## Films with (0001) faces, calculated mean nearest-neighbour distance and work function

Using GPAW with PBEsol, we computed the mean nearest-neighbour distance and work function of 12 films with (0001) faces. The table gives the values.

| crystal | crystal structure | film | mean nearest-neighbour distance (Å) | work function (eV) |
|---|---|---|---|---|
| TaSi2(0001) | – | 9 Å, Si at the surface | 2.58 | 4.262 |
| Ti3Al(0001) | P6_3/mmc | 11.5 Å | 2.78 | 4.271 |
| TaWGe4(0001) | – | 9 Å, W at the surface | 2.58 | 4.626 |
| Ti3Ta2(0001) | – | 12 Å, Ta at the surface | 2.85 | 4.993 |
| Zn(0001) | hcp | 16.8 Å | 2.61 | 4.352 |
| Ag(0001) | hcp | 11.8 Å | 2.85 | 4.675 |
| Ti2O3(0001) | R-3c | 7.0 Å | 1.91 | 3.129 |
| Zr(0001) | P6/mmm | 8.3 Å | 2.94 | 3.544 |
| BaGa2Sn(0001) | – | 8 Å, Ga at the surface | 2.94 | 2.532 |
| RbMo3Te3(0001) | P6_3/m | 11.4 Å | 2.81 | 4.294 |
| TaSiGe(0001) | P3_212 | 8.9 Å | 2.59 | 4.325 |
| Ti(0001) | P6/mmm | 6.5 Å | 2.63 | 3.387 |

Across the table, the work function gave no clear indication of the mean nearest-neighbour distance.